# Comparing crystals that contain indium by minimum optical phonon frequency, Debye temperature and elastic constant C33

For 15 crystals that contain indium, we calculated the minimum optical phonon frequency, Debye temperature and elastic constant C33 with PET-OMat-S, using UPET, and gathered the results in the table. Unlike the other properties, the mean atomic mass needs no calculation beyond simple arithmetic, since it comes straight from the formula.

```
crystal      structure  mean atomic mass (u)  min. optical phonon at Γ (cm⁻¹)  elastic Debye temperature (K)  C33 (GPa)
AlInB2N4         P-4m2                 27.43                           132.03                          822.1     429.85
Al2Ga2InP5       I-4m2                 46.31                            66.03                          416.8     115.21
TiAlInP3          P3m1                 47.10                            46.93                          304.8     111.90
AlGaInP3        P6_3mc                 50.74                            38.87                          382.8     150.71
AlGa2In2P5       I-4m2                 55.09                            57.63                          364.2     105.86
InNi3           I4/mmm                 72.72                           145.38                          338.4     187.31
Ga4InAs5           R3m                 76.83                            35.12                          288.8     116.22
AlIn2As3         P-3m1                 80.23                           −36.64                          223.2      89.68
In2SeN            R-3m                 80.65                            86.65                          287.8     160.74
InFeMo            I4mm                 88.87                           115.27                          335.9     165.13
InCuAgPd          P3m1                 98.16                            61.27                          207.0     163.48
AlIn6Sb3As4        R3m                 98.63                            21.38                          216.1      84.79
LaInGe           P-6m2                108.79                           −56.71                          204.0      77.81
InPdSn2          P-3m1                114.66                            44.94                          147.1     101.69
SmInRh2Bi         I4mm                136.00                            42.90                          151.0     104.01
```

The elastic constant C33 generally follows the minimum optical phonon frequency. Crystals with a higher minimum optical phonon frequency mostly show a higher elastic constant C33, even if not all of them do. Not every crystal fits. AlGa2In2P5 has a minimum optical phonon frequency of 57.63 cm⁻¹ and AlGaInP3 one of 38.87 cm⁻¹, so the minimum optical phonon frequency of AlGa2In2P5 is higher. Yet the elastic constant C33 of AlGa2In2P5 is lower: 105.86 GPa against 150.71 GPa. No crystal in the table exceeds the elastic constant C33 of AlInB2N4, at 429.85 GPa, and none falls below that of LaInGe, at 77.81 GPa. Some entries in this phonon table carry a minus sign. These are imaginary frequencies, written as negative values, and they tell us that the structure is not stable in this form. Calculations like these cannot tell us whether all of these crystals can actually be made, and some of them exist only on paper.